Calculations with PET-OMat-S in UPET 0.3.1 yield the Debye temperature, volume per atom and shear modulus of 12 crystals that contain arsenic, which the table collects.

| crystal | elastic Debye temperature (K) | volume per atom (Å³) | shear modulus (GPa) |
|---|---|---|---|
| NaAs (P2_12_12_1) | 177.1 | 24.91 | 8 |
| Ga3In3Sb5As (Cm) | 214.2 | 32.04 | 23 |
| AlIn4As4P (Imm2) | 265.2 | 27.59 | 29 |
| Al3SbAs2 (I-4m2) | 336.9 | 25.66 | 34 |
| Al2Ga2SbAs2P (Aem2) | 338.8 | 24.40 | 37 |
| Al5InAs3P3 (Cm) | 398.0 | 23.04 | 40 |
| SrTiNi2As2 (R3m) | 330.6 | 18.78 | 42 |
| Al2Ga4As3P3 (Pm) | 383.4 | 22.23 | 43 |
| Al3BAs4 (P-43m) | 425.7 | 20.96 | 49 |
| NiPt3As8 (R-3) | 340.8 | 18.00 | 69 |
| Fe4SbAs3S4 (P1) | 528.0 | 15.04 | 100 |
| RuAsP (Pmn2_1) | 498.2 | 15.91 | 104 |

With 104 GPa, RuAsP has the highest shear modulus of all, while the shear modulus of NaAs, 8 GPa, is the lowest in the table. Crystals with a higher shear modulus tend to have a smaller volume per atom, though not without exception. Compare AlIn4As4P and NaAs: the first has the higher shear modulus, 29 GPa against 8 GPa, but its volume per atom is larger, 27.59 Å³ against 24.91 Å³.